Listed below are 20 crystals of three elements. For each, the bulk modulus, elastic constant C33 and minimum optical phonon frequency were calculated with PBE, using VASP.

```
crystal           bulk modulus (GPa)  C33 (GPa)  min. optical phonon at Γ (cm⁻¹)
CsNaF2 (P4/mmm)                   26      52.59                          -163.53
Ge2PbS3 (P-3m1)                   59     101.80                          -103.75
LiAgCl2 (P4/mmm)                  37      51.75                           -94.37
Cs3Br2Cl (P-6m2)                  11      22.89                            26.62
Cs3NbO8 (I-42m)                   24      30.65                            32.91
Sc2TeO2 (I4/mmm)                  90     141.31                            49.72
MnCdS2 (P-3m1)                    76     142.06                            61.22
ScH2Cl (P6/mmm)                   66     257.88                            70.21
TiAlCu (P3m1)                    105     216.91                            82.68
Si6GeSn (R3m)                     75     157.11                            88.38
Ta2VC3 (P-3m1)                   308     526.89                            97.27
Hf3BC2 (I4/mmm)                  213     466.66                           123.04
SrMg2P2 (P-3m1)                   54      99.44                           123.43
TiRu2Mo (P4/mmm)                 245     337.98                           127.04
SrMg2N2 (P-3m1)                   93     178.66                           131.31
HfNbN2 (P-6m2)                   286     577.14                           131.46
TaNbSi (P3m1)                    161     258.64                           132.45
Co3IrSi4 (R3)                    226     391.68                           134.90
MoSiGe (I4mm)                    181     386.66                           192.57
TaVN2 (P-6m2)                    324     831.98                           218.22
```

The bulk modulus and the elastic constant C33 tend to rise together. Where the bulk modulus is higher, the elastic constant C33 is mostly higher too. Against the trend, the elastic constant C33 of Sc2TeO2 is lower than that of ScH2Cl, at 141.31 GPa against 257.88 GPa. This holds although the bulk modulus of Sc2TeO2 is higher, at 90 GPa against 66 GPa. Some phonon frequencies in the table may be negative. These are imaginary frequencies. Their presence means that the structure is unstable in the form given.